Crystals that contain ruthenium: transverse speed of sound, longitudinal speed of sound, formation energy and volume per atom

This section collects transverse speed of sound, longitudinal speed of sound, formation energy and volume per atom for 12 crystals that contain ruthenium. The values are results of SevenNet-l3i5 calculations carried out with SevenNet.

| crystal | transverse speed of sound (km/s) | longitudinal speed of sound (km/s) | formation energy (eV/atom) | volume per atom (Å³) |
|---|---|---|---|---|
| Al6CoNi3Ru2 (Cmmm) | 2.92 | 6.370 | -0.700 | 12.6 |
| NbIr2RuO8 (Imm2) | 2.75 | 6.080 | -1.277 | 11.3 |
| Ir3RuO8 (Cmmm) | 2.74 | 5.927 | -0.844 | 11.0 |
| Sr2HfRuO6 (C2/m) | 2.81 | 5.884 | -2.583 | 13.2 |
| RhRu11 (Pmm2) | 2.59 | 5.826 | 0.003 | 13.9 |
| NiPd2RuSi4 (Pm) | 2.50 | 5.636 | -0.545 | 14.1 |
| Mn8Ru4SiGe3 (P-43m) | 2.05 | 5.458 | -0.262 | 12.7 |
| Ru3Sb (Cu3Au type) | 1.95 | 5.192 | 0.098 | 15.2 |
| HfNiRuSi2 (Cccm) | 2.22 | 5.154 | -0.759 | 14.7 |
| NiCuIrRu (P4mm) | 2.48 | 5.134 | 0.086 | 13.0 |
| Ru4SiGe3 (R3) | 2.28 | 4.712 | -0.375 | 14.4 |
| AgIrRu2 (C2/m) | 1.82 | 4.486 | 0.370 | 14.9 |

The highest formation energy in the table belongs to AgIrRu2, at 0.370 eV/atom, and the lowest to Sr2HfRuO6, at -2.583 eV/atom. There is a general tendency for the formation energy to be lower in crystals whose transverse speed of sound is higher. An exception is found in RhRu11 and HfNiRuSi2. The transverse speed of sound is 2.59 km/s for RhRu11 and 2.22 km/s for HfNiRuSi2, so RhRu11 has the higher transverse speed of sound, while its formation energy, 0.003 eV/atom, is higher than that of HfNiRuSi2, -0.759 eV/atom. The same kind of deviation is seen between Al6CoNi3Ru2 and NbIr2RuO8. The transverse speed of sound of Al6CoNi3Ru2 is higher than that of NbIr2RuO8 (2.92 km/s and 2.75 km/s), and yet the formation energy of Al6CoNi3Ru2 is higher, at -0.700 eV/atom against -1.277 eV/atom. Crystals that contain oxygen, of which there are 3, show a mean formation energy of -1.568 eV/atom, while the other crystals average -0.232 eV/atom.